The table below lists defect formation energy and maximum shift of a host atom for 9 hydrogen interstitials in crystals that contain sulfur. All values were calculated at the MACE-MPA-0+D3(BJ) level with MACE.

```
crystal,crystal structure,defect,defect formation energy (eV),max. shift of a host atom (Å)
ZrHf2S6,C2/m,"H interstitial, cell of 28 atoms",0.12,0.13
Mg3Cd3SeS5,P3m1,"H interstitial, cell of 37 atoms",0.82,0.27
GaInSeS,R3m,"H interstitial, cell of 29 atoms",0.56,0.78
HfS2,CdI2 type,"H interstitial, cell of 28 atoms",0.26,0.12
Ga4Se3S,P3m1,"H interstitial, +2% biaxial strain in the (0001) plane, cell of 33 atoms",0.64,0.52
MgCdSeS,R3m,"H interstitial, cell of 29 atoms",1.17,0.40
Zn6Te2SeS3,Pmm2,"H interstitial, cell of 25 atoms",1.37,0.29
Hf3Se2S4,P-3m1,"H interstitial, cell of 37 atoms",0.35,0.08
MgNb2S4,Pnnm,"H interstitial, cell of 29 atoms",-0.31,0.04
```

The H interstitial in Zn6Te2SeS3 has the highest defect formation energy in this set (1.37 eV). The lowest value is that of the H interstitial in MgNb2S4 (−0.31 eV). A higher defect formation energy mostly goes with a larger maximum shift of a host atom in this set. The H interstitial in Zn6Te2SeS3 and the H interstitial in GaInSeS do not follow this tendency. The H interstitial in Zn6Te2SeS3 has the higher defect formation energy (1.37 eV against 0.56 eV), but its maximum shift of a host atom (0.29 Å) is smaller than that of the H interstitial in GaInSeS (0.78 Å). A further exception is the H interstitial in Hf3Se2S4. Its defect formation energy is higher than that of the H interstitial in ZrHf2S6 (0.35 eV against 0.12 eV), yet its maximum shift of a host atom is smaller (0.08 Å against 0.13 Å).

Energies are for neutral defects, with the pure elements as the source and sink of exchanged atoms.